This table summarises the density and minimum direct gap of 7 crystals of space group P6_3/mmc. Each value comes from a PW91 calculation run in GPAW.

```
crystal  density (g/cm³)  minimum direct gap (eV)
Si                   2.3                      1.0
PbTe                 6.4                      1.1
MoN2                 7.2                      1.2
LiBC                 2.1                      1.4
NaNbS2               4.1                      1.4
WN2                 12.2                      1.7
C                    3.5                      5.3
```

Of the crystals listed, WN2 has the highest density (12.2 g/cm³) and LiBC the lowest (2.1 g/cm³). Within this set, knowing the minimum direct gap of a crystal says little about its density.